Density and volume per atom for a set of crystals that contain zirconium

Calculations with PBE in the unnamed plane-wave code give the density and volume per atom of the 17 crystals that contain zirconium listed here. Unlike the other columns, the mean atomic mass is not calculated but taken from the formula of each crystal. Measured volumes are usually slightly smaller than those from PBE, and measured densities correspondingly slightly higher.

```
crystal             density (g/cm³)  volume per atom (Å³)  mean atomic mass (u)
ZrBr5 (P-3m1)                  4.29                  31.7                    82
Y3Zr2F (I4/mmm)                4.15                  31.2                    78
BaZr2 (P6_3/mmc)               6.01                  29.4                   107
ZrPdTe3 (R-3)                  7.00                  27.5                   116
Zr2W (rutile)                  8.09                  25.1                   122
Zr2F (R3m)                     4.64                  24.0                    67
ZrHfAu (I4mm)                 12.30                  21.0                   156
ZrAs3 (Cu3Au type)             6.80                  19.3                    79
Zr2B (CdI2 type)               5.66                  18.9                    64
MgZr2N (P6/mmm)                5.19                  17.7                    55
Zr2B (P6/mmm)                  6.27                  17.1                    64
Zr2PdSi4Ge (I-42m)             5.93                  16.6                    59
ZrZn6In3N5O5 (P1)              5.82                  14.0                    49
Zr2AlN3 (P3m1)                 5.01                  13.9                    42
ZrO (P-62m)                    6.84                  13.0                    54
Sr2ZrGeO6 (Fm-3m)              5.65                  12.8                    44
ZrH6 (R-3c)                    3.60                   6.4                    14
```

The largest volume per atom in the table belongs to ZrBr5 (31.7 Å³), the smallest to ZrH6 (6.4 Å³). The volume per atom generally follows the mean atomic mass. A higher mean atomic mass usually comes with a larger volume per atom, though not in every case.

One counterexample is ZrHfAu, whose mean atomic mass of 156 u is higher than that of Y3Zr2F (78 u), although its volume per atom, 21.0 Å³, is smaller than the 31.2 Å³ of Y3Zr2F. Zr2W is another exception: it has the higher mean atomic mass (122 u against 82 u for ZrBr5), yet its volume per atom is smaller, at 25.1 Å³ compared with 31.7 Å³.